# Density of states near the Fermi level and Fermi velocity across a set of elemental crystals

Using Quantum ESPRESSO 7.5 with PBE, the density of states near the Fermi level and Fermi velocity were calculated for 13 elemental crystals. The table below shows what came out. The crystal structures used here were relaxed beforehand with a different method, PBEsol.

<table>
<tr><th>crystal</th><th>structure</th><th>DOS within 0.2 eV of the Fermi level (states/eV per atom)</th><th>mean Fermi velocity (×10⁵ m/s)</th></tr>
<tr><td>Co</td><td>fcc</td><td>1.113</td><td>3.88</td></tr>
<tr><td>Ti</td><td>hcp</td><td>1.045</td><td>2.80</td></tr>
<tr><td>Fe</td><td>bcc</td><td>0.923</td><td>4.12</td></tr>
<tr><td>Ir</td><td>fcc</td><td>0.904</td><td>7.98</td></tr>
<tr><td>Co</td><td>hcp</td><td>0.811</td><td>3.88</td></tr>
<tr><td>Mo</td><td>bcc</td><td>0.623</td><td>8.03</td></tr>
<tr><td>Bi</td><td>hcp</td><td>0.604</td><td>12.43</td></tr>
<tr><td>W</td><td>bcc</td><td>0.444</td><td>8.23</td></tr>
<tr><td>Ge</td><td>I4_1/amd</td><td>0.389</td><td>13.66</td></tr>
<tr><td>Tl</td><td>hcp</td><td>0.387</td><td>12.50</td></tr>
<tr><td>Si</td><td>I4_1/amd</td><td>0.351</td><td>12.61</td></tr>
<tr><td>Au</td><td>fcc</td><td>0.284</td><td>13.44</td></tr>
<tr><td>Ag</td><td>fcc</td><td>0.262</td><td>14.24</td></tr>
</table>

The crystal with the highest density of states near the Fermi level is Co (fcc) (1.113 states/eV per atom), and the one with the lowest density of states near the Fermi level is Ag (0.262 states/eV per atom). There is a tendency in the table: where the density of states near the Fermi level is higher, the Fermi velocity is usually lower. It is a tendency, not a strict law, so some crystals may not follow it. Ge does not follow this pattern. Its density of states near the Fermi level of 0.389 states/eV per atom is higher than the 0.351 states/eV per atom of Si, yet its Fermi velocity, 13.66 ×10⁵ m/s, is higher than that of Si (12.61 ×10⁵ m/s).